Each of the 14 crystals that contain palladium in this table has its density and mean nearest-neighbour distance from a PBEsol calculation run in VASP 6.6.1.

| crystal | density (g/cm³) | mean nearest-neighbour distance (Å) |
|---|---|---|
| NiPdPtSi (Pmc2_1) | 11.954 | 2.34 |
| Ti2PdWSi4 (Pm) | 7.194 | 2.43 |
| TiPdSi2 (Pmc2_1) | 6.040 | 2.44 |
| ZrNi4Pd (F-43m) | 9.573 | 2.50 |
| Pd2Ru2SiGe (P-6m2) | 10.410 | 2.50 |
| LaPd2P2 (I4/mmm) | 8.042 | 2.52 |
| FeCo2Pd3 (Pmm2) | 10.621 | 2.54 |
| Au3Pd2Si3Sb2 (P2/m) | 10.332 | 2.59 |
| Au3Pd3Ir4 (Pmmn) | 18.537 | 2.69 |
| AgPd2Ge (Heusler) | 10.849 | 2.69 |
| BaPd2As2 (C2/m) | 7.989 | 2.70 |
| Nb3Pd4 (I4/mmm) | 10.505 | 2.70 |
| SrZrPd2Bi2 (R3m) | 9.018 | 2.76 |
| AgAu4PdSn6 (P3m1) | 10.803 | 2.79 |

There is no obvious trend linking density to mean nearest-neighbour distance among these crystals.